This table covers 17 crystals of two elements. Its columns give the mean nearest-neighbour distance and density, computed with CHGNet 0.3.0 using the chgnet package. The mean atomic mass is given by the composition. The calculations do not produce it.

| crystal | mean atomic mass (u) | mean nearest-neighbour distance (Å) | density (g/cm³) |
|---|---|---|---|
| Re3B (Cmcm) | 142.36 | 2.23 | 18.7 |
| AlIr (CsCl type) | 109.60 | 2.61 | 13.3 |
| Hf6O (P-31m) | 155.28 | 2.26 | 13.2 |
| LaAu2 (P6/mmm) | 177.62 | 2.97 | 12.0 |
| FeCu (R-3m) | 59.70 | 2.54 | 8.4 |
| GaN (NiAs type) | 41.87 | 2.15 | 7.0 |
| FeS (NiAs type) | 43.95 | 2.30 | 6.0 |
| InSb (wurtzite) | 118.29 | 2.87 | 5.4 |
| ZnO (P4_2/mnm) | 40.69 | 1.97 | 5.2 |
| CoSi2 (fluorite) | 38.37 | 2.32 | 5.0 |
| Ti4O5 (I4/m) | 30.16 | 2.04 | 4.9 |
| Be12Pt (I4/mmm) | 23.33 | 2.15 | 4.6 |
| SnO2 (Pccn) | 50.24 | 1.97 | 4.5 |
| TaBe12 (I4/mmm) | 22.24 | 2.15 | 4.3 |
| GeO2 (P3_221) | 34.88 | 1.76 | 4.0 |
| CrF2 (P2_1/c) | 30.00 | 2.04 | 3.6 |
| NaC (I4_1/acd) | 17.50 | 1.93 | 1.6 |

- In the table, Re3B has the highest density. That value is 18.7 g/cm³. At the other end sits NaC, with 1.6 g/cm³.
- The density and the mean atomic mass tend to move together. A higher density usually comes with a higher mean atomic mass. There can be exceptions.
- Compare ZnO with SnO2. The density is 5.2 g/cm³ for ZnO and 4.5 g/cm³ for SnO2. The mean atomic mass is 40.69 u for ZnO and 50.24 u for SnO2. So here the trend breaks, since the mean atomic mass of ZnO is lower.
- Compare SnO2 with ZnO. The atoms of SnO2 weigh more on average. But they have more room each: 18.605 Å³ versus 12.916 Å³. Since density is mass per atom over volume per atom, that volume wins out. So SnO2 ends up less dense.